For 6 crystals that contain oxygen, the elastic constant C12, Young's modulus, band gap and elastic constant C13 given here were obtained from PW91 calculations carried out with SIESTA.

```
crystal      structure  C12 (GPa)  Young's modulus (GPa)  band gap (eV)  C13 (GPa)
ScInO3             R3c     138.59                    177           2.52     104.49
TaInO2           P-6m2     115.62                    139           0.00      -4.40
Ba2ZrHfO6       P4/mmm      99.77                    243           3.25      80.29
HfO2          I4_1/amd      97.80                    118           4.33     136.59
Ba3In2Cl2O5     I4/mmm      78.55                     76           1.36      33.67
Mg2ZnCdO4         P4mm      75.34                    179           0.70      99.03
```

The band gap is largest for HfO2, at 4.33 eV, and smallest for TaInO2, at 0.00 eV. In general, a higher elastic constant C13 goes along with a larger band gap in this set. ScInO3 and Ba2ZrHfO6 go against this: ScInO3 has the higher elastic constant C13 of the two (104.49 GPa against 80.29 GPa), yet its band gap is smaller (2.52 eV against 3.25 eV). For the 3 crystals that contain indium, the mean band gap comes to 1.29 eV, and for the others to 2.76 eV.

It should be kept in mind that calculations like these leave open whether all of the crystals can be made, as some exist only on paper.